## Shear modulus and bulk modulus for a set of crystals that contain gallium

What follows is a table of 9 crystals that contain gallium with their shear modulus and bulk modulus, each value calculated with PET-MAD-S 1.6 in UPET.

| crystal | structure | shear modulus (GPa) | bulk modulus (GPa) |
|---|---|---|---|
| GaAl3As4 | Pm-3m | 45.5 | 86 |
| Ga4As3F3 | C2 | 25.0 | 47 |
| Ga3AgAs2Te2 | P-4m2 | 24.7 | 53 |
| AlGa2N3 | P3m1 | 117.4 | 195 |
| NaGaF4 | Cmcm | 36.0 | 66 |
| GaIn5Sb6 | P3m1 | 20.9 | 44 |
| Al2GaIn2N5 | R3m | 83.7 | 172 |
| AlGa3Sb2P2 | Amm2 | 36.7 | 62 |
| GaPO4 | I-4 | 20.3 | 26 |

No crystal in the table has a shear modulus above that of AlGa2N3, which is 117.4 GPa, or below that of GaPO4, which is 20.3 GPa. The shear modulus follows the bulk modulus fairly well, in the sense that crystals whose bulk modulus is higher mostly have a higher shear modulus too. Ga3AgAs2Te2 and Ga4As3F3 go against the trend. With a bulk modulus of 53 GPa, Ga3AgAs2Te2 lies above Ga4As3F3 at 47 GPa, while its shear modulus is lower, at 24.7 GPa against 25.0 GPa.